**Density, density of states near the Fermi level and lattice parameter a of crystals with the hcp structure**

Here are 7 crystals with the hcp structure. The columns show density, density of states near the Fermi level and lattice parameter a. These are calculated values. The method is AM05, and the program is SIESTA 5.4.2.

```
crystal	density (g/cm³)	DOS within 0.2 eV of the Fermi level (states/eV per atom)	a (Å)
Ta	16.6	1.2	2.87
Tl	11.5	0.4	3.54
Y	4.7	2.0	3.60
Be	1.9	0.1	2.25
Nb	8.5	1.3	2.84
Lu	10.5	1.6	3.45
La	6.4	1.8	3.71
```

La has the largest lattice parameter a in the table, at 3.71 Å. Be has the smallest, at 2.25 Å. The lattice parameter a tends to follow the density of states near the Fermi level. Crystals whose density of states near the Fermi level is higher mostly have a lattice parameter a that is larger. An exception is Nb compared with Tl. Its density of states near the Fermi level is higher: 1.3 states/eV per atom versus 0.4 states/eV per atom. Its lattice parameter a is smaller: 2.84 Å versus 3.54 Å.